Below are the shear modulus and elastic constant C33 of 13 crystals of space group I-4m2 that contain arsenic. All values come from PET-MAD-S 1.6 calculations run in UPET.

<table>
<tr><th>crystal</th><th>shear modulus (GPa)</th><th>C33 (GPa)</th></tr>
<tr><td>Al5In2As7</td><td>35.15</td><td>97</td></tr>
<tr><td>In3SbAs2</td><td>23.31</td><td>71</td></tr>
<tr><td>Ga2InAsP2</td><td>38.86</td><td>104</td></tr>
<tr><td>Al2GaAs2P</td><td>42.02</td><td>107</td></tr>
<tr><td>Ga3SbAs2</td><td>37.21</td><td>93</td></tr>
<tr><td>AlIn2Sb2As</td><td>22.89</td><td>69</td></tr>
<tr><td>AlIn2As3</td><td>29.96</td><td>87</td></tr>
<tr><td>AlB2As3</td><td>77.25</td><td>200</td></tr>
<tr><td>AlGa4As5</td><td>40.27</td><td>101</td></tr>
<tr><td>Al3SbAs2</td><td>35.02</td><td>93</td></tr>
<tr><td>Al2GaAsN2</td><td>65.27</td><td>200</td></tr>
<tr><td>Ga2InAs3</td><td>34.62</td><td>94</td></tr>
<tr><td>GaIn2SbAs2</td><td>27.08</td><td>80</td></tr>
</table>

Ranked by shear modulus, AlB2As3 stands at the top with 77.25 GPa and AlIn2Sb2As at the bottom with 22.89 GPa. Looking across the table, elastic constant C33 and shear modulus tend to rise together, although the trend is not strict. The trend does not hold for Ga2InAs3 and Ga3SbAs2. Although Ga2InAs3 has the higher elastic constant C33 (94 GPa against 93 GPa), its shear modulus is lower: 34.62 GPa against 37.21 GPa. The 7 crystals that contain indium have a mean shear modulus of 30.27 GPa, and the others one of 49.51 GPa. With one element moving down its group, the shear modulus changes without a single direction: Al3SbAs2 35.02 GPa, Ga3SbAs2 37.21 GPa, In3SbAs2 23.31 GPa.